Here we turn to 10 point defects in crystals that contain gallium. Their maximum atomic spin moment and maximum gap near the Fermi level, as calculated with PBEsol in SIESTA, are listed in the table that follows. The crystal structures used here had been relaxed beforehand with PBE.

<table>
<tr><th>crystal</th><th>crystal structure</th><th>defect</th><th>max. spin moment of an atom (μB)</th><th>max. gap near the Fermi level (eV)</th></tr>
<tr><td>MnGa2S4</td><td>I-4</td><td>25% Zn</td><td>4.2</td><td>0.6</td></tr>
<tr><td>Al3GaO6</td><td>Cm</td><td>Al vacancy (site 1 of 3), cell of 29 atoms</td><td>0.8</td><td>3.1</td></tr>
<tr><td>Y2AlGa2InN6</td><td>P1</td><td>Y vacancy (site 1 of 2), cell of 35 atoms</td><td>0.8</td><td>1.4</td></tr>
<tr><td>Ga4GeO8</td><td>C2/m</td><td>Ga vacancy (6-fold site), cell of 25 atoms</td><td>0.7</td><td>1.8</td></tr>
<tr><td>AlGaIn2N4</td><td>P3m1</td><td>Ga vacancy, cell of 31 atoms</td><td>0.6</td><td>0.4</td></tr>
<tr><td>BaLaGaO4</td><td>P2_12_12_1</td><td>Ge-doped, cell of 28 atoms</td><td>0.3</td><td>2.1</td></tr>
<tr><td>GaAlN2</td><td>R-3m</td><td>7.14% C</td><td>0.2</td><td>1.7</td></tr>
<tr><td>AlGaO3</td><td>C2/m</td><td>25% Zn</td><td>0.2</td><td>2.6</td></tr>
<tr><td>Ga2CdTe4</td><td>I-4</td><td>Ga vacancy (site 2 of 2), cell of 34 atoms</td><td>0.2</td><td>0.5</td></tr>
<tr><td>GaCuI4</td><td>I-4</td><td>Sn-doped, cell of 30 atoms</td><td>0.2</td><td>1.3</td></tr>
</table>

Of the crystals in the table, the Al vacancy in Al3GaO6 has the largest maximum gap near the Fermi level, 3.1 eV, and the Ga vacancy in AlGaIn2N4 the smallest, 0.4 eV. Setting the maximum gap near the Fermi level beside the maximum atomic spin moment, we see no recognizable trend in the values of this table. The 4 crystals that contain oxygen have a mean maximum gap near the Fermi level of 2.4 eV, while the remaining ones average 1.0 eV.